The minimum optical phonon frequency, shear modulus, band gap and Poisson's ratio of crystals of two elements as calculated

Below are 11 crystals of two elements with their minimum optical phonon frequency, shear modulus, band gap and Poisson's ratio. All values are calculated, with rVV10 in VASP.

| crystal | structure | min. optical phonon at Γ (cm⁻¹) | shear modulus (GPa) | band gap (eV) | Poisson's ratio |
|---|---|---|---|---|---|
| WTe2 | P6_3/mmc | 20.6 | 28 | 0.8 | 0.2177 |
| InAg3 | Cu3Au type | 84.9 | 19 | 0.0 | 0.3852 |
| MoSe2 | P6_3/mmc | 24.8 | 31 | 0.8 | 0.2450 |
| ZrTe2 | CdI2 type | 96.0 | 19 | 0.0 | 0.2348 |
| Al2Se5 | C2/m | 18.4 | 13 | 1.1 | 0.2634 |
| WSe2 | P6_3/mmc | 20.6 | 33 | 0.9 | 0.2324 |
| MoTe2 | R3m | 111.0 | 24 | 0.7 | 0.2530 |
| MoSe2 | R3m | 157.2 | 30 | 0.8 | 0.2482 |
| MoTe2 | P6_3/mmc | 23.0 | 26 | 0.7 | 0.2335 |
| SnO | Pmn2_1 | 93.8 | 12 | 1.4 | 0.2679 |
| PdTe2 | Pa-3 | 55.7 | 22 | 0.0 | 0.3557 |

In this table the highest shear modulus belongs to WSe2, with 33 GPa, and the lowest shear modulus to SnO, with 12 GPa. In most pairs of crystals, the one with the higher Poisson's ratio has the lower shear modulus. One deviation concerns MoTe2 (R3m) and ZrTe2: with 0.2530 against 0.2348, MoTe2 (R3m) has the higher Poisson's ratio, yet its shear modulus, 24 GPa, is higher than the 19 GPa of ZrTe2. With a Poisson's ratio of 0.2348 for ZrTe2 and 0.2324 for WSe2, the two are close in Poisson's ratio. Their shear modulus, however, is 19 GPa and 33 GPa.